This page collects 6 crystals of space group R-3m together with their lattice parameter a, minimum direct gap and density, which we calculated with revPBE+D3(BJ) using VASP.

```
crystal  a (Å)  minimum direct gap (eV)  density (g/cm³)
MgZnO2    3.01                    3.009              5.3
LiHF2     3.01                    8.624              2.2
KBiO2     3.59                    1.779              6.6
RbBiO2    3.63                    1.689              7.2
AgHF2     3.86                    1.848              4.1
PbI2      4.52                    2.269              6.2
```

The highest density in the table belongs to RbBiO2 (7.2 g/cm³), and the lowest to LiHF2 (2.2 g/cm³). There is a general tendency for the minimum direct gap to be smaller in crystals whose density is higher, with some exceptions. The tendency does not hold for MgZnO2 and AgHF2. Although the density of MgZnO2 is higher (5.3 g/cm³ against 4.1 g/cm³), its minimum direct gap is larger than that of AgHF2 (3.009 eV against 1.848 eV). The 3 crystals that contain oxygen have a mean density of 6.4 g/cm³, while the others average 4.2 g/cm³.